**Table of crystals of space group Fm-3m with their mean nearest-neighbour distance, density and density of states at the Fermi level**

For 6 crystals of space group Fm-3m, the table gives mean nearest-neighbour distance, density and density of states at the Fermi level. Everything in it was computed with RPBE in VASP 6.6.1. Mean atomic mass is just worked out from the formula, so it isn't a computed result like the other columns.

```
crystal  mean nearest-neighbour distance (Å)  density (g/cm³)  mean atomic mass (u)  DOS at the Fermi level (states/eV per atom)
TaW3                                  2.7845             18.3                183.12                                          0.4
AlW3                                  2.7397             15.2                144.63                                          0.9
CuW3                                  2.7132             16.6                153.77                                          1.2
Cu6PtAs                               2.6756             10.0                 81.41                                          0.4
Cu6PdPt                               2.6612             10.6                 85.35                                          0.4
NiCu6Pt                               2.6244             10.3                 79.38                                          0.5
```

As a rule, a higher density goes along with a higher mean atomic mass in this table, though it doesn't hold for every pair. NiCu6Pt and Cu6PtAs go against it. The density of NiCu6Pt is higher than that of Cu6PtAs (10.3 g/cm³ and 10.0 g/cm³), but the mean atomic mass of NiCu6Pt is lower: 79.38 u compared with 81.41 u. For Cu6PtAs the atoms are heavier than for NiCu6Pt, but the volume per atom is larger as well (13.5 Å³ against 12.8 Å³). Density is the ratio of mass to volume, and here the volume wins, so Cu6PtAs ends up less dense. The density ranges from 10.0 g/cm³ for Cu6PtAs up to 18.3 g/cm³ for TaW3. For the 3 crystals that contain tungsten, the mean density is 16.7 g/cm³. For all the others it is 10.3 g/cm³.